For 6 point defects in crystals that contain platinum we calculated the maximum shift of a host atom and gap between filled and empty levels with rev-vdW-DF2 in VASP 6.6.1, and the table collects the results.

| crystal | crystal structure | defect | max. shift of a host atom (Å) | gap between filled and empty levels (eV) |
|---|---|---|---|---|
| PdPtTe4 | P2_1/c | Pd-on-Pt antisite, cell of 24 atoms | 0.018 | 0.000 |
| PtSn3Se8 | P-3m1 | Se vacancy (site 2 of 4), cell of 35 atoms | 0.087 | 0.000 |
| PdPtSe2S2 | P-1 | Se-on-S antisite (next to 2 Pd and 1 S), cell of 24 atoms | 0.091 | 0.317 |
| PtSn2Se2S4 | P-3m1 | Pt-on-Sn antisite, cell of 36 atoms | 0.174 | 0.395 |
| PtSnSe3S | Pm | Pt-on-Se antisite (site 3 of 6), cell of 24 atoms | 0.315 | 0.287 |
| PtSnSe2S2 | P2/m | Pt-on-Se antisite, cell of 24 atoms | 0.522 | 0.612 |

As a rough pattern, crystals with a larger maximum shift of a host atom also tend to have a larger gap between filled and empty levels, though not every pair follows it. Not every pair fits. For the Pt-on-Se antisite in PtSnSe3S the maximum shift of a host atom is 0.315 Å and for the Se-on-S antisite in PdPtSe2S2 it is 0.091 Å, so the Pt-on-Se antisite in PtSnSe3S is ahead there. Its gap between filled and empty levels, however, is smaller: 0.287 eV for the Pt-on-Se antisite in PtSnSe3S, 0.317 eV for the Se-on-S antisite in PdPtSe2S2.